Calculations with PBE0@PBE in GPAW provided the minimum direct gap and ionisation energy for the 11 films with (010) faces in the following table. With PBE, the crystal structures had been relaxed prior to the calculations reported here.

```
crystal	crystal structure	film	minimum direct gap (eV)	ionisation energy (eV)
BaSeS(010)	Cc	9.9 Å	2.95	5.4
Na2Bi2TeS3(010)	Cm	6.3 Å	1.81	5.4
MgZnCd2Te4(010)	Cm	6.9 Å	3.09	6.2
AlGa2P2N(010)	Cm	7.3 Å	3.30	6.4
Al3BP4(010)	Cm	3.7 Å	3.41	6.6
Mg2ZnO3(010)	Immm	6.4 Å	4.74	6.8
LiInSe2(010)	Pna2_1	8.6 Å	3.42	7.1
TaAlO4(010)	Pbcn	11.4 Å	6.05	8.7
HfSnO4(010)	P2_1/m	3.5 Å	5.26	9.4
GeSnO4(010)	P2_1/c	7.0 Å	3.97	9.7
SiO2(010)	Cc	4.4 Å	8.02	10.0
```

- On the whole, the ionisation energy follows the minimum direct gap, with a larger minimum direct gap usually accompanied by a higher ionisation energy.
- For TaAlO4(010) and GeSnO4(010), the tendency is reversed. Although TaAlO4(010) has the larger minimum direct gap (6.05 eV against 3.97 eV), its ionisation energy of 8.7 eV is lower than that of GeSnO4(010), 9.7 eV.
- Averaged over the 5 crystals that contain oxygen, the ionisation energy is 8.9 eV, compared with 6.2 eV for the rest.